The table below listed the maximum atomic spin moment and density of states near the Fermi level of 8 crystals of space group R3, all calculated with PBEsol in VASP 6.6.1.

\begin{tabular}{lrr}
\hline
crystal & max. spin moment of an atom (μB) & DOS within 0.2 eV of the Fermi level (states/eV per atom) \\
\hline
Mn3MoGe4 & 2.09 & 0.702 \\
TiMnCo2O6 & 2.48 & 0.608 \\
V2AlGaO6 & 1.81 & 0.561 \\
TiAl3O6 & 0.86 & 0.482 \\
ScTi2BiO6 & 0.75 & 0.468 \\
Hf2ZnCuO6 & 0.62 & 0.425 \\
TiCr3O6 & 2.57 & 0.381 \\
TaCr2AlSe6 & 2.71 & 0.366 \\
\hline
\end{tabular}

We found no clear connection between maximum atomic spin moment and density of states near the Fermi level among these crystals. The density of states near the Fermi level was highest for Mn3MoGe4 and lowest for TaCr2AlSe6, with values of 0.702 states/eV per atom and 0.366 states/eV per atom.